Here 8 films with (11-20) faces that contain carbon are set side by side by their mean nearest-neighbour distance, surface energy, density of states near the Fermi level and work function. Every value was computed with r2SCAN using the unnamed plane-wave code.

| crystal | crystal structure | film | mean nearest-neighbour distance (Å) | surface energy (J/m²) | DOS within 0.2 eV of the Fermi level (states/eV per atom) | work function (eV) |
|---|---|---|---|---|---|---|
| Ta2AlC(11-20) | P6_3/mmc | 7.7 Å | 2.29 | 2.99 | 0.6 | 3.79 |
| ZrWC2(11-20) | P-6m2 | 7.7 Å | 2.12 | 3.41 | 0.5 | 3.81 |
| Nb4C3(11-20) | R-3m | 7.8 Å | 2.10 | 3.28 | 0.5 | 3.56 |
| Nb2CN(11-20) | R-3m | 9.5 Å | 2.10 | 2.78 | 0.4 | 3.52 |
| Si3SnC2(11-20) | P3m1 | 3.5 Å | 1.90 | 0.70 | 0.4 | 4.47 |
| NbVC2(11-20) | P-6m2 | 7.3 Å | 2.03 | 2.48 | 0.4 | 3.58 |
| HfNb2VC4(11-20) | R3m | 7.9 Å | 2.09 | 3.24 | 0.4 | 3.65 |
| MoSiC2(11-20) | P3m1 | 6.2 Å | 1.87 | 1.99 | 0.3 | 4.60 |

In most cases, the crystals with the larger mean nearest-neighbour distance are also the ones with the higher density of states near the Fermi level. Of all the crystals listed, Ta2AlC(11-20) has the largest mean nearest-neighbour distance, namely 2.29 Å, and MoSiC2(11-20) the smallest, namely 1.87 Å.